### Calculated band gaps of crystals of three elements

For 7 crystals of three elements, the band gaps were calculated with DD-r2SCANH using VASP 6.6.1 and are given below. The geometries were taken from an earlier relaxation with r2SCAN. The column of mean atomic mass is taken from the formulae and does not depend on the calculations.

```
crystal         structure  mean atomic mass (u)  band gap (eV)
Mg4Se3O             Pm-3m                    44            3.1
LaBiO3              P-3m1                    79            3.8
CdTiO3             I4/mcm                    42            3.3
V2MoO8               Cmm2                    30            2.3
CsMg4P3            P4/mmm                    40            2.5
YBiO3               P-3m1                    69            3.6
RbTaO3   cubic perovskite                    63            4.0
```

The band gap ranges from 2.3 eV for V2MoO8 to 4.0 eV for RbTaO3. A higher mean atomic mass is in general accompanied by a larger band gap. One departure is seen for Mg4Se3O, whose mean atomic mass of 44 u is higher than the 42 u of CdTiO3, while its band gap of 3.1 eV is smaller than the 3.3 eV of CdTiO3.